## Distance to the site's neighbours, maximum gap near the Fermi level and change in volume per atom for a set of point defects in crystals that contain gallium

We report here the distance to the site's neighbours, maximum gap near the Fermi level and change in volume per atom of 11 point defects in crystals that contain gallium, each calculated with PBEsol in VASP.

| crystal | crystal structure | defect | mean distance to neighbours (Å) | max. gap near the Fermi level (eV) | change in volume (%) |
|---|---|---|---|---|---|
| GaAlN2 | Cm | C-doped, cell of 24 atoms | 1.95 | 2.340 | 1.116 |
| GaBN2 | P3m1 | Sn-doped, cell of 48 atoms | 2.06 | 1.728 | 1.867 |
| YGa3N4 | P3m1 | In-doped, cell of 32 atoms | 2.15 | 1.430 | 2.039 |
| GaInP2 | Cm | Ru-doped, cell of 32 atoms | 2.26 | 0.220 | -0.755 |
| GaP | I-4m2 | 6.25% Zn, +1.5% biaxial strain in the (001) plane | 2.35 | 1.171 | -0.306 |
| Al2GaP3 | Imm2 | Si-doped, cell of 30 atoms | 2.40 | 1.175 | 0.745 |
| GaAlP2 | R3m | S-doped, −2.4% biaxial strain in the (0001) plane, cell of 32 atoms | 2.41 | 0.909 | 0.141 |
| Ga2HgSe4 | I-4 | Al-doped, cell of 35 atoms | 2.42 | 0.952 | -0.042 |
| Mg3GaInO6 | R3m | P-doped, cell of 33 atoms | 2.43 | 1.256 | 4.483 |
| AlGaIn2P4 | P-4m2 | 25% Sn | 2.55 | 1.030 | 0.651 |
| Al5GaSb6 | Cm | 8.33% Te | 2.76 | 0.787 | 0.992 |

With few exceptions, the maximum gap near the Fermi level is larger where the change in volume per atom is larger. For Al5GaSb6 with 8.33% Te and GaP with 6.25% Zn, the trend does not hold: the change in volume per atom is 0.992 % for Al5GaSb6 with 8.33% Te and -0.306 % for GaP with 6.25% Zn, whereas the maximum gap near the Fermi level is 0.787 eV and 1.171 eV, respectively, so the maximum gap near the Fermi level of Al5GaSb6 with 8.33% Te is smaller. At 2.340 eV, the maximum gap near the Fermi level of C-doped GaAlN2 is the largest in the table. That of Ru-doped GaInP2, 0.220 eV, is the smallest. Averaged over the 3 crystals that contain nitrogen, the maximum gap near the Fermi level is 1.833 eV. The remaining ones average 0.938 eV.